Table of densities of states near the Fermi level for crystals of space group Pm-3n

This table holds calculated densities of states near the Fermi level for 10 crystals of space group Pm-3n. The method is PBE, and the program is FLEUR. All structures were first relaxed with r2SCAN. The calculations here then started from them. The mean atomic mass is read off the formula. It is not an output of the calculations.

| crystal | DOS within 0.2 eV of the Fermi level (states/eV per atom) | mean atomic mass (u) |
|---|---|---|
| GaMo3 | 0.5 | 89.4 |
| GaRe3 | 0.8 | 157.1 |
| Zr3Au | 1.1 | 117.7 |
| V3Pb | 1.4 | 90.0 |
| Ta3Ga | 1.4 | 153.1 |
| Nb3Au | 1.4 | 118.9 |
| V3Sn | 1.5 | 67.9 |
| V3Ge | 1.5 | 56.4 |
| V3Si | 1.5 | 45.2 |
| V3Ga | 1.9 | 55.6 |

Crystals with a higher mean atomic mass mostly have a lower density of states near the Fermi level. GaMo3 and Ta3Ga are one counterexample. The mean atomic mass of Ta3Ga (153.1 u) is higher than that of GaMo3 (89.4 u), but the density of states near the Fermi level of Ta3Ga (1.4 states/eV per atom) is higher than that of GaMo3 (0.5 states/eV per atom).